The table below lists the minimum direct gaps of 9 crystals of four elements, calculated with PBE in ABINIT 10.8.3. Before these calculations, all structures had been relaxed with PBE+D3(BJ). The mean atomic mass is derived from the formula alone and is included for reference.

<table>
<tr><th>crystal</th><th>minimum direct gap (eV)</th><th>mean atomic mass (u)</th></tr>
<tr><td>WMoTe2Se2 (P3m1)</td><td>1.20</td><td>115.5</td></tr>
<tr><td>Hf2BrN2Cl (Pmm2)</td><td>2.20</td><td>83.4</td></tr>
<tr><td>Zr2BrN2Cl (Pmm2)</td><td>1.82</td><td>54.3</td></tr>
<tr><td>WMoSeS3 (P3m1)</td><td>1.63</td><td>75.8</td></tr>
<tr><td>ZrHfSeS3 (P3m1)</td><td>1.24</td><td>74.1</td></tr>
<tr><td>Ti2BrN2Cl (Pmm2)</td><td>0.62</td><td>39.9</td></tr>
<tr><td>WMo3Se2S6 (P3m1)</td><td>0.82</td><td>68.5</td></tr>
<tr><td>Al3B3PN5 (P3m1)</td><td>1.35</td><td>17.9</td></tr>
<tr><td>WMoSe2S2 (P-3m1)</td><td>1.39</td><td>83.6</td></tr>
</table>

- Hf2BrN2Cl tops the table for minimum direct gap with 2.20 eV, while Ti2BrN2Cl comes last with 0.62 eV.
- Within this set, knowing the mean atomic mass of a crystal says little about its minimum direct gap.
- Hf2BrN2Cl and WMoSe2S2 have almost the same mean atomic mass (83.4 u and 83.6 u) but clearly different values of minimum direct gap (2.20 eV and 1.39 eV).